# Calculated surface energy and mean nearest-neighbour distance for films with (100) faces

Each row gives surface energy and mean nearest-neighbour distance for one of 15 films with (100) faces. The numbers were calculated with PET-OMAD-S, using UPET.

| crystal | crystal structure | film | surface energy (J/m²) | mean nearest-neighbour distance (Å) |
|---|---|---|---|---|
| W5Mo(100) | C2/m | 14.2 Å | 4.29 | 2.673 |
| TiPt(100) | Pmma | 6.9 Å | 2.02 | 2.659 |
| ZnO(100) | P4_2/mnm | 5.6 Å | 0.60 | 1.864 |
| Ti2SeS(100) | Imm2 | 6.7 Å | 1.52 | 2.439 |
| Cu2GeSe3(100) | Imm2 | 4.0 Å | 0.34 | 2.322 |
| WO2(100) | rutile | 7.5 Å | 1.69 | 1.935 |
| PdPtSi2(100) | Pmn2_1 | 7.1 Å | 1.63 | 2.378 |
| ZrHfO4(100) | I-4m2 | 4.0 Å | 0.92 | 1.992 |
| ScAg2(100) | I4/mmm | 3.6 Å | 1.57 | 2.764 |
| Ba2HfSe4(100) | I4/mmm | 7.7 Å | 0.46 | 2.753 |
| Sc3In2N5(100) | C2/m | 4.6 Å | 2.43 | 2.111 |
| ZrAl3(100) | I4/mmm | 5.9 Å | 1.79 | 2.741 |
| TiPdSi2(100) | Pmn2_1 | 7.8 Å | 1.41 | 2.494 |
| Cs5Br4Cl(100) | I4/m | 22.6 Å | 0.11 | 3.470 |
| TiSi(100) | Pnma | 6.5 Å | 2.50 | 2.442 |

Knowing the mean nearest-neighbour distance tells little about the surface energy here. The mean nearest-neighbour distance ranges from 1.864 Å for ZnO(100) to 3.470 Å for Cs5Br4Cl(100).